### The density of states near the Fermi level, volume per atom and density of crystals of two elements

This table collects the density of states near the Fermi level, volume per atom and density of 19 crystals of two elements. Each value was calculated in GPAW 26.7.0 with MS2.

```json
[
  {"crystal": "PtRh (P4/mmm)", "DOS within 0.2 eV of the Fermi level (states/eV per atom)": 1.6, "volume per atom (Å³)": 14.31, "density (g/cm³)": 17.290},
  {"crystal": "Mn3Ge (Cu3Au type)", "DOS within 0.2 eV of the Fermi level (states/eV per atom)": 1.2, "volume per atom (Å³)": 12.11, "density (g/cm³)": 8.138},
  {"crystal": "VIr (P4/mmm)", "DOS within 0.2 eV of the Fermi level (states/eV per atom)": 1.0, "volume per atom (Å³)": 13.54, "density (g/cm³)": 14.913},
  {"crystal": "SrHg (CsCl type)", "DOS within 0.2 eV of the Fermi level (states/eV per atom)": 0.6, "volume per atom (Å³)": 31.24, "density (g/cm³)": 7.660},
  {"crystal": "AuGe2 (fluorite)", "DOS within 0.2 eV of the Fermi level (states/eV per atom)": 0.5, "volume per atom (Å³)": 19.76, "density (g/cm³)": 9.585},
  {"crystal": "NiCu5 (C2/m)", "DOS within 0.2 eV of the Fermi level (states/eV per atom)": 0.4, "volume per atom (Å³)": 11.12, "density (g/cm³)": 9.370},
  {"crystal": "CdPd (CsCl type)", "DOS within 0.2 eV of the Fermi level (states/eV per atom)": 0.4, "volume per atom (Å³)": 16.57, "density (g/cm³)": 10.964},
  {"crystal": "Al2Ga (I4/mmm)", "DOS within 0.2 eV of the Fermi level (states/eV per atom)": 0.4, "volume per atom (Å³)": 16.56, "density (g/cm³)": 4.133},
  {"crystal": "Al4Ni (C2/m)", "DOS within 0.2 eV of the Fermi level (states/eV per atom)": 0.3, "volume per atom (Å³)": 14.59, "density (g/cm³)": 3.793},
  {"crystal": "AuSn (NiAs type)", "DOS within 0.2 eV of the Fermi level (states/eV per atom)": 0.3, "volume per atom (Å³)": 22.34, "density (g/cm³)": 11.734},
  {"crystal": "NbGe2 (I4/mmm)", "DOS within 0.2 eV of the Fermi level (states/eV per atom)": 0.3, "volume per atom (Å³)": 15.93, "density (g/cm³)": 8.274},
  {"crystal": "WC (NiAs type)", "DOS within 0.2 eV of the Fermi level (states/eV per atom)": 0.3, "volume per atom (Å³)": 10.36, "density (g/cm³)": 15.694},
  {"crystal": "LiAu (CsCl type)", "DOS within 0.2 eV of the Fermi level (states/eV per atom)": 0.2, "volume per atom (Å³)": 14.45, "density (g/cm³)": 11.717},
  {"crystal": "ZnAg (CsCl type)", "DOS within 0.2 eV of the Fermi level (states/eV per atom)": 0.2, "volume per atom (Å³)": 15.12, "density (g/cm³)": 9.511},
  {"crystal": "BP (NiAs type)", "DOS within 0.2 eV of the Fermi level (states/eV per atom)": 0.2, "volume per atom (Å³)": 10.12, "density (g/cm³)": 3.428},
  {"crystal": "HfC (NiAs type)", "DOS within 0.2 eV of the Fermi level (states/eV per atom)": 0.2, "volume per atom (Å³)": 13.04, "density (g/cm³)": 12.126},
  {"crystal": "HfB2 (P6/mmm)", "DOS within 0.2 eV of the Fermi level (states/eV per atom)": 0.1, "volume per atom (Å³)": 9.75, "density (g/cm³)": 11.358},
  {"crystal": "Si5Pb (P3m1)", "DOS within 0.2 eV of the Fermi level (states/eV per atom)": 0.1, "volume per atom (Å³)": 22.70, "density (g/cm³)": 4.238},
  {"crystal": "Ge5C (P3m1)", "DOS within 0.2 eV of the Fermi level (states/eV per atom)": 0.1, "volume per atom (Å³)": 19.18, "density (g/cm³)": 5.413}
]
```

No clear trend connects the volume per atom with the density among these crystals. The density of a crystal equals its mean atomic mass divided by its volume per atom. With the mass in u and the volume in Å³, multiplying by 1.6605 gives the density in g/cm³.